Crystals that contain magnesium: calculated maximum zone-centre phonon frequency without LO shift, volume per atom and band gap

We calculated the maximum zone-centre phonon frequency without LO shift, volume per atom and band gap of 8 crystals that contain magnesium with LDA as implemented in VASP 6.6.1, and the table that follows reports the values obtained. As a rule, LDA underestimates band gaps compared with measurement.

| crystal | structure | max. phonon at Γ, no LO shift (cm⁻¹) | volume per atom (Å³) | band gap (eV) |
|---|---|---|---|---|
| Li2MgTl | Heusler | 332.8 | 17.648 | 0.0 |
| MgSnO3 | P4mm | 698.5 | 13.223 | 1.4 |
| Na2Mg3Te4 | P-43m | 282.3 | 32.200 | 2.1 |
| MgWS4 | P2/c | 458.9 | 19.461 | 0.0 |
| Mg4TeSe2S | Amm2 | 324.7 | 26.118 | 1.6 |
| Mg3CdSe3S | R3m | 326.2 | 24.964 | 2.0 |
| MgTe | P4_2/mnm | 279.5 | 33.894 | 2.4 |
| MgZnGe2O6 | R3 | 701.0 | 9.580 | 3.2 |

Crystals with a higher maximum zone-centre phonon frequency without LO shift tend to have a smaller volume per atom, although the trend is not strict. An exception to the trend appears when MgWS4 is compared with Li2MgTl. The maximum zone-centre phonon frequency without LO shift of MgWS4, 458.9 cm⁻¹, is higher than that of Li2MgTl, 332.8 cm⁻¹, and still its volume per atom is larger, 19.461 Å³ against 17.648 Å³. The mean volume per atom amounts to 30.737 Å³ among the 3 crystals that contain tellurium and to 16.975 Å³ among the remaining ones.